# Net spin moment per atom, volume per atom and formation energy across crystals that contain vanadium

The numbers below are calculated, not measured: net spin moment per atom, volume per atom and formation energy for 8 crystals that contain vanadium, obtained with PBEsol in VASP 6.6.1.

```
crystal           net moment per atom (μB)  volume per atom (Å³)  formation energy (eV/atom)
V3Ga3As8 (P-6)                        0.06                 23.22                        0.13
LiLaVAs2 (Pmmm)                       0.41                 19.04                       -0.70
Ti6VSiC4 (P-6m2)                      0.05                 11.88                       -0.73
ZrVSe4 (Pc)                           0.17                 21.25                       -0.85
NbV3O8 (P2/m)                         0.33                 10.27                       -2.54
Nb3VO8 (C2/m)                         0.23                 11.27                       -2.63
HfV3O8 (Cm)                           0.25                 11.91                       -2.69
TaVO4 (P-42_1m)                       0.33                 10.85                       -2.70
```

- Of all the entries, NbV3O8 has the smallest volume per atom (10.27 Å³), while V3Ga3As8 has the largest (23.22 Å³).
- On the whole, formation energy and volume per atom rise together here. Where the formation energy is higher, the volume per atom is usually larger as well.
- For NbV3O8 and HfV3O8, the formation energy is -2.54 eV/atom and -2.69 eV/atom, and the volume per atom is 10.27 Å³ and 11.91 Å³. Here the crystal with the higher formation energy has the smaller volume per atom, against the tendency.
- The 4 crystals that contain oxygen have a mean volume per atom of 11.07 Å³, and the rest have a mean of 18.85 Å³.